Using PW91+U in VASP, we computed the band gap, volume per atom and density of 14 crystals that contain oxygen. The table summarizes what came out.

| crystal | band gap (eV) | volume per atom (Å³) | density (g/cm³) |
|---|---|---|---|
| SiGeO4 (Cmmm) | 2.73 | 8.855 | 5.1 |
| BaTiO3 (cubic perovskite) | 1.99 | 13.302 | 5.8 |
| CaCdO2 (P4/mmm) | 0.00 | 14.936 | 5.1 |
| ZnCdSn2O6 (R3) | 1.26 | 12.436 | 6.8 |
| SnSiO4 (Cmmm) | 1.83 | 10.207 | 5.7 |
| BaMoO3 (cubic perovskite) | 0.00 | 13.534 | 6.9 |
| SrZnSn2O6 (R3) | 1.72 | 13.105 | 6.2 |
| CaCuO2 (P4/mmm) | 0.00 | 11.927 | 4.7 |
| LaTiSeO2 (P4/mmm) | 0.00 | 16.888 | 5.9 |
| MgZnSn2O6 (R3) | 2.16 | 11.563 | 6.1 |
| LaTiSO2 (P4/mmm) | 0.00 | 15.657 | 5.3 |
| LaTiTeO2 (P4/mmm) | 0.00 | 19.432 | 5.9 |
| TiSiO4 (Cmmm) | 1.46 | 9.478 | 4.1 |
| Ta2Hg2O7 (Fd-3m) | 0.53 | 13.562 | 9.7 |

The table shows an inverse tendency between band gap and volume per atom. A larger band gap mostly comes with a smaller volume per atom. Ta2Hg2O7 and CaCuO2 go against this tendency. The band gap of Ta2Hg2O7 (0.53 eV) is larger than that of CaCuO2 (0.00 eV), yet its volume per atom (13.562 Å³) is larger than the volume per atom of CaCuO2 (11.927 Å³). The volume per atom spans a range from 8.855 Å³ for SiGeO4 up to 19.432 Å³ for LaTiTeO2. Averaged over the 3 crystals that contain lanthanum, the volume per atom is 17.326 Å³, compared with 12.082 Å³ for the remaining crystals. Take LaTiSO2 15.657 Å³, LaTiSeO2 16.888 Å³, LaTiTeO2 19.432 Å³. Here one element steps down its group each time, and the volume per atom goes up every time.